# Reading a table of point defects in crystals that contain zirconium: defect formation energy, maximum shift of a host atom and outward shift of the neighbours

We begin with a table of 8 point defects in crystals that contain zirconium, giving the defect formation energy, maximum shift of a host atom and outward shift of the neighbours of each as calculated with PET-OMat-S in the program UPET.

```json
[
  {"crystal": "Zr2PtIr3Si4", "crystal structure": "P-4m2", "defect": "Zr-on-Ir antisite (4-fold site), cell of 40 atoms", "defect formation energy (eV)": 1.51, "max. shift of a host atom (Å)": 0.217, "mean outward shift of neighbours (Å)": 0.22},
  {"crystal": "ZrHfN2", "crystal structure": "P-6m2", "defect": "Zr vacancy, cell of 35 atoms", "defect formation energy (eV)": 3.68, "max. shift of a host atom (Å)": 0.110, "mean outward shift of neighbours (Å)": 0.10},
  {"crystal": "ZrTi2N3", "crystal structure": "P-3m1", "defect": "Zr-on-Ti antisite, cell of 24 atoms", "defect formation energy (eV)": 0.15, "max. shift of a host atom (Å)": 0.061, "mean outward shift of neighbours (Å)": 0.05},
  {"crystal": "ZrTiN2", "crystal structure": "R-3m", "defect": "Zr-on-Ti antisite, cell of 28 atoms", "defect formation energy (eV)": -0.01, "max. shift of a host atom (Å)": 0.048, "mean outward shift of neighbours (Å)": 0.05},
  {"crystal": "Zr2Al", "crystal structure": "P6_3/mmc", "defect": "Al-on-Zr antisite (14-fold site), cell of 36 atoms", "defect formation energy (eV)": 0.72, "max. shift of a host atom (Å)": 0.176, "mean outward shift of neighbours (Å)": 0.01},
  {"crystal": "Zr4CN3", "crystal structure": "C2/m", "defect": "C-on-N antisite (site 2 of 2), cell of 32 atoms", "defect formation energy (eV)": 2.17, "max. shift of a host atom (Å)": 0.021, "mean outward shift of neighbours (Å)": 0.00},
  {"crystal": "ZrHf2TiN4", "crystal structure": "R3m", "defect": "Ti-on-Hf antisite (site 2 of 2), cell of 32 atoms", "defect formation energy (eV)": 0.16, "max. shift of a host atom (Å)": 0.029, "mean outward shift of neighbours (Å)": -0.01},
  {"crystal": "ZrHfO4", "crystal structure": "P2_1", "defect": "Hf-on-Zr antisite, cell of 24 atoms", "defect formation energy (eV)": -0.31, "max. shift of a host atom (Å)": 0.018, "mean outward shift of neighbours (Å)": -0.01}
]
```

As a general tendency, where the maximum shift of a host atom is larger, the outward shift of the neighbours is larger too. Compare the Al-on-Zr antisite in Zr2Al with the Zr-on-Ti antisite in ZrTi2N3: the Al-on-Zr antisite in Zr2Al has the larger maximum shift of a host atom, 0.176 Å as against 0.061 Å, and yet its outward shift of the neighbours (0.01 Å) is smaller than that of the Zr-on-Ti antisite in ZrTi2N3 (0.05 Å). Averaged over the 5 crystals that contain nitrogen, the maximum shift of a host atom comes to 0.054 Å, compared with 0.137 Å for the rest. At one end of the range of maximum shifts of a host atom stands the Zr-on-Ir antisite in Zr2PtIr3Si4, with 0.217 Å. At the other end is the Hf-on-Zr antisite in ZrHfO4, with 0.018 Å. Each defect is neutral, and its energy is given for atoms exchanged with the pure elements.